# Density and mean nearest-neighbour distance in crystals of space group P2_1/m

For 10 crystals of space group P2_1/m, we calculated the density and mean nearest-neighbour distance with PBEsol, using VASP 6.6.1. The results are collected in the table that follows. The mean atomic mass was not computed in the calculations but derived from the formula.

```
crystal	density (g/cm³)	mean nearest-neighbour distance (Å)	mean atomic mass (u)
LiClO3	2.27	1.61	18.1
FeNiB2	7.35	1.95	34.0
Al2Ni	4.68	2.47	37.6
TiNbSi4	4.90	2.50	42.2
ZrTi3Si4	4.72	2.49	43.4
AlCu	5.57	2.50	45.3
Ni3Te2	8.57	2.51	86.3
In2BiSbSe2S2	6.39	2.88	97.8
TiW	12.23	2.69	115.9
TiPt	13.34	2.68	121.5
```

The mean nearest-neighbour distance ranges from 1.61 Å for LiClO3 up to 2.88 Å for In2BiSbSe2S2. Crystals with a higher mean atomic mass tend to have a larger mean nearest-neighbour distance as well. One exception is TiPt. Its mean atomic mass of 121.5 u is higher than the 97.8 u of In2BiSbSe2S2, but its mean nearest-neighbour distance, at 2.68 Å, is smaller than that of In2BiSbSe2S2, at 2.88 Å.